Here we give calculated density of states near the Fermi level and work function for 17 films that contain nitrogen. All values come from LDA runs in CP2K. Geometries were relaxed with PBE before the runs reported here.

```
crystal,crystal structure,film,DOS within 0.2 eV of the Fermi level (states/eV per atom),work function (eV)
B3AsN2(100),C2/m,10.8 Å,0.11,5.1
VMoN2(10-10),P6_3/mmc,9.7 Å,0.57,5.1
Zr3N2(0001),R-3c,5.2 Å,1.08,4.8
InN(110),rock salt,11.7 Å,0.20,4.8
MoN(11-20),P6_3/mmc,5.7 Å,0.60,4.7
TiMo3CN(100),Imm2,6.4 Å,0.91,4.4
Ti2PN(11-20),R-3m,6.4 Å,0.60,4.3
TiMoN(100),I-4m2,6.4 Å,0.89,4.2
Ti3CN2(10-10),P-3m1,5.2 Å,0.50,4.1
Ti4CN(100),C2/m,13.4 Å,0.70,4.0
Ti4CN3(11-20),R-3m,7.5 Å,0.40,3.7
Zr3TiN2(010),Amm2,7.7 Å,0.93,3.7
ZrTiN(010),Cmmm,7.7 Å,1.02,3.6
ZrN(10-10),NiAs type,8.3 Å,0.39,3.6
ZrTi5N6(010),C2/m,9.2 Å,0.38,3.6
Zr5CN4(110),I4/mmm,6.9 Å,0.27,3.0
ZrTi2N3(110),I4/mmm,4.4 Å,0.50,2.9
```

Averaged over the 7 entries that contain zirconium, the work function is 3.6 eV. For the rest it is 4.4 eV. Within this set, density of states near the Fermi level and work function appear unrelated.